### Crystals of space group P6_3/mmc: mean nearest-neighbour distance, formation energy and density

For 11 crystals of space group P6_3/mmc, the table reports the mean nearest-neighbour distance, formation energy and density, computed at the PBE+D3(BJ) level in VASP. The mean atomic mass is determined by the formula and is therefore independent of the method used.

| crystal | mean nearest-neighbour distance (Å) | formation energy (eV/atom) | mean atomic mass (u) | density (g/cm³) |
|---|---|---|---|---|
| Mg3Au | 2.901 | -0.39 | 67.47 | 6.11 |
| ZrS2 | 2.576 | -1.47 | 51.78 | 3.98 |
| Mg2NbTe2 | 2.766 | 0.31 | 79.34 | 5.58 |
| InTe | 2.825 | -0.26 | 121.21 | 5.68 |
| GaCuO2 | 1.898 | -1.34 | 41.32 | 6.15 |
| Ga3Au | 2.838 | -0.03 | 101.53 | 9.39 |
| NbO2 | 2.075 | -2.26 | 41.63 | 5.63 |
| NaI | 3.078 | -1.45 | 74.95 | 3.16 |
| VSbSe4 | 2.655 | -0.28 | 81.43 | 6.13 |
| PdS2 | 2.216 | 0.01 | 56.85 | 4.68 |
| LaBr2 | 3.032 | -1.96 | 99.57 | 5.04 |

NaI shows the largest mean nearest-neighbour distance in the set, 3.078 Å, while GaCuO2 shows the smallest, 1.898 Å. The mean atomic mass and the mean nearest-neighbour distance broadly increase together: where the mean atomic mass is higher, the mean nearest-neighbour distance is usually larger. The tendency does not hold for InTe and NaI. Although the mean atomic mass of InTe is higher (121.21 u compared with 74.95 u), its mean nearest-neighbour distance, 2.825 Å, is smaller than that of NaI, 3.078 Å.